### Surface energy and mean nearest-neighbour distance of films with (100) faces that contain oxygen

The following table contains calculated values: the surface energy and mean nearest-neighbour distance of 10 films with (100) faces that contain oxygen, obtained with PET-OMat-S+D3(BJ) in UPET 0.3.1.

<table>
<tr><th>crystal</th><th>crystal structure</th><th>film</th><th>surface energy (J/m²)</th><th>mean nearest-neighbour distance (Å)</th></tr>
<tr><td>ZrGeO4(100)</td><td>C2/m</td><td>5.6 Å</td><td>0.8</td><td>1.8905</td></tr>
<tr><td>MgSiO3(100)</td><td>C2/m</td><td>20.7 Å</td><td>1.3</td><td>1.7789</td></tr>
<tr><td>Na3VO4(100)</td><td>I-42m</td><td>7.5 Å</td><td>1.0</td><td>1.9137</td></tr>
<tr><td>MgSb2O6(100)</td><td>P4_2/mnm</td><td>7.1 Å</td><td>1.5</td><td>1.9702</td></tr>
<tr><td>TiO2(100)</td><td>Pbcn</td><td>6.9 Å</td><td>1.5</td><td>1.8475</td></tr>
<tr><td>SnO2(100)</td><td>rutile</td><td>9.6 Å</td><td>1.4</td><td>2.0536</td></tr>
<tr><td>BiVO4(100)</td><td>I4_1/amd</td><td>11.0 Å</td><td>0.5</td><td>1.8372</td></tr>
<tr><td>NaNO2(100)</td><td>Imm2</td><td>8.9 Å</td><td>0.3</td><td>1.5539</td></tr>
<tr><td>ZrO2(100)</td><td>P4_2/nmc</td><td>8.9 Å</td><td>1.8</td><td>2.0637</td></tr>
<tr><td>HfSnO4(100)</td><td>P2_1/m</td><td>11.3 Å</td><td>1.5</td><td>1.9981</td></tr>
</table>

The mean nearest-neighbour distance ranges from 1.5539 Å for NaNO2(100) to 2.0637 Å for ZrO2(100). In general, a larger mean nearest-neighbour distance goes together with a higher surface energy.

Compare ZrGeO4(100) with MgSiO3(100). The mean nearest-neighbour distance is larger for ZrGeO4(100) (1.8905 Å, against 1.7789 Å), while the surface energy of ZrGeO4(100) is lower (0.8 J/m², against 1.3 J/m²). A further exception is found when Na3VO4(100) is compared with TiO2(100): Na3VO4(100) has the larger mean nearest-neighbour distance (1.9137 Å against 1.8475 Å), yet its surface energy is lower than that of TiO2(100) (1.0 J/m² against 1.5 J/m²). Although the mean nearest-neighbour distance is almost equal for TiO2(100) (1.8475 Å) and BiVO4(100) (1.8372 Å), the surface energy differs markedly, at 1.5 J/m² against 0.5 J/m².